Maximum shift of a host atom, outward shift of the neighbours and gap between filled and empty levels of point defects in crystals that contain sulfur: calculated values

For each of 12 point defects in crystals that contain sulfur, the table gives the maximum shift of a host atom, outward shift of the neighbours and gap between filled and empty levels as calculated with GFN1-xTB in tblite.

```
crystal,crystal structure,defect,max. shift of a host atom (Å),mean outward shift of neighbours (Å),gap between filled and empty levels (eV)
WMoSe3S,P3m1,"Mo vacancy, cell of 23 atoms",0.38,-0.223,0.000
W3MoSe2S6,P3m1,"W vacancy (site 2 of 3), cell of 35 atoms",0.10,-0.046,0.000
WS2,P6_3/mmc,"W vacancy, cell of 23 atoms",0.10,0.012,0.000
W3MoS8,Pmm2,"W vacancy (site 3 of 3), cell of 23 atoms",0.11,0.019,0.033
W2SeS3,Pmn2_1,"S vacancy (site 2 of 3), cell of 23 atoms",0.08,-0.059,0.197
W2Mo2SeS7,Pm,"S-on-Mo antisite (next to 6 S), cell of 24 atoms",0.08,-0.020,0.239
W4Se5S3,Cm,"S vacancy (site 1 of 3), cell of 23 atoms",0.12,-0.062,0.336
W3MoSe7S,P3m1,"Se vacancy (site 4 of 7), cell of 35 atoms",0.19,-0.151,0.587
W4Se7S,P3m1,"S-on-Se antisite (site 6 of 7), cell of 36 atoms",0.04,-0.033,1.112
WMoSe2S2,P3m1,"W-on-Mo antisite, cell of 24 atoms",0.04,-0.035,1.201
W5Se4S6,Cm,"Se-on-S antisite (site 4 of 6), cell of 30 atoms",0.02,0.015,1.487
W4Se3S5,Cm,"Se-on-S antisite (site 5 of 5), cell of 24 atoms",0.04,0.016,1.534
```

Crystals with a larger maximum shift of a host atom mostly have a smaller gap between filled and empty levels. An exception to this is the Se vacancy in W3MoSe7S. Its maximum shift of a host atom (0.19 Å) is larger than that of the W vacancy in W3MoSe2S6 (0.10 Å), yet its gap between filled and empty levels (0.587 eV) is larger than the 0.000 eV of the W vacancy in W3MoSe2S6.